Band gap and Young's modulus of crystals of space group P-1

I calculated the band gap and Young's modulus of 6 crystals of space group P-1 with PBEsol, using VASP, and collect the results in the table below.

| crystal | band gap (eV) | Young's modulus (GPa) |
|---|---|---|
| K2AgAuO4 | 0.219 | 66.68 |
| PdPtAs4 | 0.323 | 123.27 |
| Ti2GeSnO8 | 1.550 | 277.07 |
| SiGe2SnO8 | 1.779 | 331.25 |
| Si2GeSnO8 | 2.457 | 367.73 |
| ScTaO4 | 3.377 | 247.55 |

The calculated band gap is smallest for K2AgAuO4, with 0.219 eV, and largest for ScTaO4, with 3.377 eV. Crystals with a larger band gap tend to have a higher Young's modulus as well, although the trend is not strict. An exception is ScTaO4: its band gap of 3.377 eV is larger than that of SiGe2SnO8 (1.779 eV), but its Young's modulus is lower, 247.55 GPa compared with 331.25 GPa. The band gaps reported here were obtained with PBEsol, which usually underestimates band gaps compared with experiment.